**Antimony-doped crystals: computed substitution energy, change in volume per atom and maximum gap near the Fermi level**

Below you find the substitution energy, change in volume per atom and maximum gap near the Fermi level for 13 antimony-doped crystals. The numbers are calculated values. We used PBEsol in VASP.

| crystal | crystal structure | defect | substitution energy (eV) | change in volume (%) | max. gap near the Fermi level (eV) |
|---|---|---|---|---|---|
| KMgF3 | cubic perovskite | Sb-doped, cell of 40 atoms | 8.805 | 8.108 | 4.687 |
| Ba2TiSnO6 | Fm-3m | Sb-doped, cell of 40 atoms | 6.190 | 2.471 | 1.646 |
| Mg2SeS | R3m | Sb-doped, cell of 28 atoms | 3.808 | 2.075 | 1.224 |
| ZnGa2S4 | I-4 | Sb-doped, cell of 35 atoms | 3.495 | 4.420 | 1.274 |
| SiGe3O8 | Pmmm | Sb-doped, cell of 48 atoms | 3.272 | 3.237 | 1.645 |
| Be3CdSe3S | R3m | Sb-doped, cell of 32 atoms | 3.112 | 2.631 | 1.507 |
| Si5SnC6 | R3 | Sb-doped, cell of 48 atoms | 2.179 | 0.113 | 2.185 |
| Ge3Sn3N8 | P-6 | Sb-doped, cell of 28 atoms | 1.636 | 0.712 | 0.593 |
| CdTe | Imm2 | Sb-doped, +1% biaxial strain in the (110) plane, cell of 32 atoms | 1.481 | -0.389 | 0.457 |
| Li2GePbSe4 | I-4 | Sb-doped, cell of 32 atoms | 1.401 | -0.600 | 0.405 |
| Zn2BeHgTe4 | Pmm2 | Sb-doped, cell of 32 atoms | 0.963 | -0.380 | 0.664 |
| Si7Ge | Pmm2 | Sb-doped, cell of 32 atoms | 0.895 | 1.141 | 0.270 |
| TiRuTe | half-Heusler | Sb-doped, cell of 24 atoms | 0.464 | 0.159 | 0.659 |

In most cases a higher substitution energy goes with a larger change in volume per atom. Sb-doped Si5SnC6 and Sb-doped Si7Ge break the pattern. Sb-doped Si5SnC6 has the higher substitution energy, at 2.179 eV against 0.895 eV. Its change in volume per atom, 0.113 %, is smaller than the 1.141 % of Sb-doped Si7Ge. The 3 crystals that contain tellurium have a mean change in volume per atom of -0.203 %. For the others the mean is 2.431 %. Of all crystals here, Sb-doped KMgF3 has the largest change in volume per atom: 8.108 %. Sb-doped Li2GePbSe4 has the smallest change in volume per atom: -0.600 %. All defects here are neutral, and their energies refer to atoms exchanged with the pure elements.